# Table of films with (111) faces with work function and density of states near the Fermi level

We tabulate the work function and density of states near the Fermi level for 7 films with (111) faces. Every entry was calculated. The method is PW91, and the program is GPAW 26.7.0. The crystal structures were relaxed beforehand with PBEsol.

| crystal | crystal structure | film | work function (eV) | DOS within 0.2 eV of the Fermi level (states/eV per atom) |
|---|---|---|---|---|
| Fe(111) | fcc | 3.9 Å | 3.9 | 1.7 |
| Co(111) | fcc | 4.0 Å | 5.1 | 0.8 |
| YSn3(111) | Cu3Au type | 5.4 Å | 4.0 | 0.5 |
| CoSi2(111) | fluorite | 15.3 Å | 5.1 | 0.5 |
| Cu3Au(111) | – | 11 Å, Cu at the surface | 4.9 | 0.4 |
| Ga3Au2Sb(111) | – | 14 Å, Sb at the surface | 4.3 | 0.4 |
| LaB6(111) | Pm-3m | 9.5 Å | 4.1 | 0.1 |

No clear link between the density of states near the Fermi level and the work function appears in this table.